Screening of crystals that contain vanadium: longitudinal speed of sound and elastic constant C11

The 16 crystals that contain vanadium considered here were each calculated with SevenNet-0, using SevenNet 0.13.0, and their longitudinal speed of sound and elastic constant C11 are collected in the table.

```
crystal    structure  longitudinal speed of sound (km/s)  C11 (GPa)
Ta3VC4         Pm-3m                               6.372        619
Ti3VC4         Pm-3m                              10.065        598
HfVWC2           R3m                               5.635        368
HfTaVC2          R3m                               5.408        350
TaVCN           R-3m                               5.485        320
VSiC2           P3m1                               8.246        273
VMnFe4        P6_3mc                               5.529        263
V2Mo        P6_3/mmc                               5.728        242
LuYV2O8          I-4                               6.095        232
VMnAlCo        F-43m                               5.591        226
Sm2NbVO8         I-4                               5.361        192
Li2NbVO6          R3                               5.306        144
Hf2V           P-6m2                               3.393        136
VAg3      Cu3Au type                               4.046        132
V3Sb7          Im-3m                               3.608         96
KVS2             R3m                               5.128         73
```

The highest longitudinal speed of sound in the table belongs to Ti3VC4, with 10.065 km/s. At the other end of the range lies Hf2V, with 3.393 km/s. A positive relation between longitudinal speed of sound and elastic constant C11 is apparent. Crystals whose longitudinal speed of sound is higher generally have a higher elastic constant C11, though not in every case. LuYV2O8 and HfTaVC2 go against this tendency. LuYV2O8 has the higher longitudinal speed of sound of the two (6.095 km/s against 5.408 km/s). Yet its elastic constant C11 is lower: 232 GPa against 350 GPa. Of the crystals in the table, 6 contain carbon. Their longitudinal speed of sound averages 6.869 km/s, against 4.979 km/s for the others.